Calculated volume per atom, maximum zone-centre phonon frequency without LO shift, shear modulus and bulk modulus of crystals of space group P2/m

This table holds calculated volume per atom, maximum zone-centre phonon frequency without LO shift, shear modulus and bulk modulus for 13 crystals of space group P2/m. The method is SevenNet-l3i5, and the program is SevenNet 0.13.0.

```
crystal     volume per atom (Å³)  max. phonon at Γ, no LO shift (cm⁻¹)  shear modulus (GPa)  bulk modulus (GPa)
CoNi2WSi8                  13.93                                401.36                   28                 144
SiGe5                      23.10                                336.12                   32                  69
AlAgSb4O12                 12.35                                666.53                   45                 125
CoNiPt2                    13.56                                269.03                   75                 246
AlGaSnO5                   11.70                                755.53                   70                 150
Co5Ni                      10.86                                276.50                   74                 136
HfRu2MoO8                  11.68                                732.71                   65                 197
Zr2HfSiO8                  11.83                                829.66                   88                 218
YAl2GaN4                   10.31                                753.66                  101                 214
TiTa2RuO8                  11.51                                715.97                   69                 228
Mn3FeSb4                   19.35                                199.53                   33                  46
Ni2CuPdSn4                 18.66                                247.02                   20                  96
Sc2AlInN4                  11.26                                675.95                   83                 185
```

Of all entries, SiGe5 has the largest volume per atom (23.10 Å³) and YAl2GaN4 the smallest (10.31 Å³). The volume per atom is mostly smaller where the shear modulus is higher.

Compare CoNiPt2 with HfRu2MoO8. With 75 GPa, CoNiPt2 has the higher shear modulus (against 65 GPa), yet its volume per atom of 13.56 Å³ is larger than the 11.68 Å³ of HfRu2MoO8. Zr2HfSiO8 and Co5Ni are another exception. Zr2HfSiO8 has the higher shear modulus (88 GPa against 74 GPa), yet its volume per atom is larger than that of Co5Ni (11.83 Å³ against 10.86 Å³). Averaged over the 4 crystals that contain aluminium, the volume per atom is 11.40 Å³. Over the remaining crystals it is 14.94 Å³.